# Calculated estimated Vickers hardness and Poisson's ratio of crystals that contain silicon

All of the numbers in the following table come from calculations with PBEsol, run in VASP. They give the estimated Vickers hardness and Poisson's ratio of 12 crystals that contain silicon.

```
crystal  structure  estimated Vickers hardness (GPa)  Poisson's ratio
SiGe5C6       P31m                              24.0             0.18
SiGe         I-4m2                               8.5             0.22
SiGeSn2      P-4m2                               5.1             0.25
Si4GeC5        I-4                              27.1             0.17
Si3C          Cmcm                               8.5             0.30
Si4GeSn       Imm2                               7.5             0.23
Si5C         I-4m2                              10.5             0.25
SiC           P3m1                              28.1             0.17
Si7Ge        P-43m                               9.1             0.23
GeSiC2        P3m1                              25.3             0.18
SiC3          Imm2                              39.5             0.15
Si11Sn        P3m1                               7.6             0.26
```

If we sort the table by Poisson's ratio, Si3C comes out on top with 0.30, and SiC3 sits at the bottom with 0.15. In most cases, the crystal with the higher Poisson's ratio of a pair is also the one whose estimated Vickers hardness is lower, so one property tends to fall as the other rises.

The comparison of Si3C with SiGeSn2 goes against the trend. Although Si3C has the higher Poisson's ratio of the two, 0.30 rather than 0.25, its estimated Vickers hardness is higher: 8.5 GPa against 5.1 GPa. We see the same kind of exception when we compare Si5C with SiGe. The Poisson's ratio of Si5C is higher, 0.25 rather than 0.22, but its estimated Vickers hardness is higher, with 10.5 GPa for Si5C and 8.5 GPa for SiGe. Among the crystals listed, 3 contain tin. Their Poisson's ratio averages 0.25, compared with 0.21 for the others.